The table below lists the lattice thermal conductivity at 300 K and Young's modulus of 6 crystals that contain gallium, calculated with PET-OMat-S in UPET.

| crystal | structure | lattice thermal conductivity at 300 K (W/(m K)) | Young's modulus (GPa) |
|---|---|---|---|
| GaCuHg2Te4 | I-4 | 1 | 46.11 |
| Ga2Se2S | Imm2 | 7 | 48.09 |
| GaIn4Sb2P3 | Imm2 | 8 | 66.35 |
| AlGa2AsP2 | Imm2 | 35 | 112.23 |
| AlGaBAs3 | P3m1 | 20 | 113.80 |
| ScGaIn2O6 | P-6m2 | 10 | 170.75 |

With a Young's modulus of 170.75 GPa, ScGaIn2O6 stands at the top of the set. GaCuHg2Te4 stands at the bottom, with 46.11 GPa. For most pairs of crystals in the table, the one with the higher Young's modulus also has the higher lattice thermal conductivity at 300 K. One departure from the trend concerns ScGaIn2O6 and AlGa2AsP2. With 170.75 GPa against 112.23 GPa, ScGaIn2O6 has the higher Young's modulus, but its lattice thermal conductivity at 300 K (10 W/(m K)) is lower than that of AlGa2AsP2 (35 W/(m K)). For AlGa2AsP2 the Young's modulus is 112.23 GPa, for AlGaBAs3 it is 113.80 GPa, practically the same. Their lattice thermal conductivity at 300 K, however, is 35 W/(m K) and 20 W/(m K) respectively.